We calculated the mean nearest-neighbour distance and density for 13 crystals that contain rubidium with PET-MAD-S 1.6 in UPET 0.3.1. The results are given in the table. The mean atomic mass needed no calculation of the kind described above, since it followed from the formula alone.

| crystal | structure | mean nearest-neighbour distance (Å) | mean atomic mass (u) | density (g/cm³) |
|---|---|---|---|---|
| RbK2BiI6 | Fm-3m | 3.3921 | 113.40 | 3.506 |
| CsRbPb2Cl6 | P4/mmm | 3.0546 | 84.55 | 3.867 |
| RbLaS2 | R-3m | 3.0328 | 72.12 | 3.907 |
| RbInPbP2 | P-4m2 | 2.9232 | 93.89 | 4.259 |
| Rb2YAuCl6 | Fm-3m | 2.8593 | 66.95 | 3.646 |
| RbF | rock salt | 2.8114 | 52.23 | 3.903 |
| Rb2InAgBrCl5 | I4mm | 2.7876 | 65.08 | 3.720 |
| Rb2PtS2 | Immm | 2.7843 | 86.03 | 5.398 |
| Rb2CuSbCl6 | Fm-3m | 2.7392 | 56.89 | 3.465 |
| Rb2PtCl4 | P4/mmm | 2.6182 | 72.55 | 3.751 |
| Rb2MgZnH6 | Fm-3m | 2.1282 | 26.67 | 3.438 |
| Rb2GaAuH6 | Fm-3m | 2.1138 | 44.37 | 5.855 |
| RbAlF4 | P4/mbm | 1.9793 | 31.41 | 3.802 |

Crystals with a higher mean atomic mass mostly had a larger mean nearest-neighbour distance as well, though the tendency was not strict. For Rb2PtCl4 compared with RbF, the tendency was reversed. The mean atomic mass was 72.55 u against 52.23 u, while the mean nearest-neighbour distance was 2.6182 Å against 2.8114 Å, so Rb2PtCl4 had the higher mean atomic mass and still the smaller mean nearest-neighbour distance. The mean nearest-neighbour distance was largest for RbK2BiI6 and smallest for RbAlF4, with values of 3.3921 Å and 1.9793 Å. The calculations said nothing about whether every one of these crystals can be synthesised. Some are known only as predictions.